### Calculated densities of states near the Fermi level of crystals of space group P-6m2

Calculations with LDA in FLEUR provide the densities of states near the Fermi level of 11 crystals of space group P-6m2, which are set out in the table below. Before these calculations were carried out, the crystal structures had been relaxed with a different method, PBEsol. The column of mean atomic masses stands apart from the rest, as these values follow from the formula rather than from the calculations.

| crystal | mean atomic mass (u) | DOS within 0.2 eV of the Fermi level (states/eV per atom) |
|---|---|---|
| NiRu5 | 94.01 | 0.94 |
| HfNb2VN4 | 58.91 | 0.26 |
| IrRu5 | 116.26 | 0.80 |
| NiRh5 | 95.54 | 1.74 |
| Rb4PCl | 68.05 | 0.06 |
| Zr2CN | 52.12 | 0.23 |
| GaSb2P3 | 67.69 | 0.35 |
| KIn2TlC2 | 82.86 | 0.21 |
| LiMg7 | 22.13 | 0.37 |
| Nb6GePb | 104.66 | 1.10 |
| Cu6PtRh | 84.91 | 0.57 |

Within this set, NiRh5 has the highest density of states near the Fermi level, at 1.74 states/eV per atom, whereas Rb4PCl has the lowest density of states near the Fermi level, at 0.06 states/eV per atom. Looking across the table, the density of states near the Fermi level is mostly higher where the mean atomic mass is higher, even if this does not hold for every pair of crystals. Rb4PCl runs against this tendency: its mean atomic mass of 68.05 u is higher than that of LiMg7 (22.13 u), yet its density of states near the Fermi level, 0.06 states/eV per atom, is lower than the 0.37 states/eV per atom found for LiMg7. The comparison of IrRu5 with NiRh5 gives a further exception. Here the higher mean atomic mass belongs to IrRu5 (116.26 u, against 95.54 u for NiRh5), while the density of states near the Fermi level of IrRu5, at 0.80 states/eV per atom, is lower than the 1.74 states/eV per atom found for NiRh5. NiRu5 and NiRh5 have nearly the same mean atomic mass, 94.01 u and 95.54 u, yet their values of density of states near the Fermi level differ clearly, at 0.94 states/eV per atom and 1.74 states/eV per atom.